Calculations with PBE+D3(BJ) in ABINIT give the band gaps for the 9 crystals that contain tin in the table below. We include the mean atomic mass for reference. It comes from the chemical formula, not from the calculations.

```
crystal,structure,mean atomic mass (u),band gap (eV)
Sn4SeS7,Cm,64.9,1.1
SnSe2,Ibam,92.2,0.9
Sn5Se2S8,P-3m1,67.2,0.8
Sn3SeS5,P3m1,66.2,0.7
Sn5Se2S8,P3m1,67.2,0.7
SnSe2,CdI2 type,92.2,0.3
HgSnN2,P-6m2,86.8,0.0
SnC,P6_3/mmc,65.4,0.0
SnS2,P6_3/mmc,60.9,0.0
```

The mean band gap is 0.8 eV for the 6 crystals that contain selenium and 0.0 eV for all the others. In this table, the band gap and the mean atomic mass show no clear relation to each other.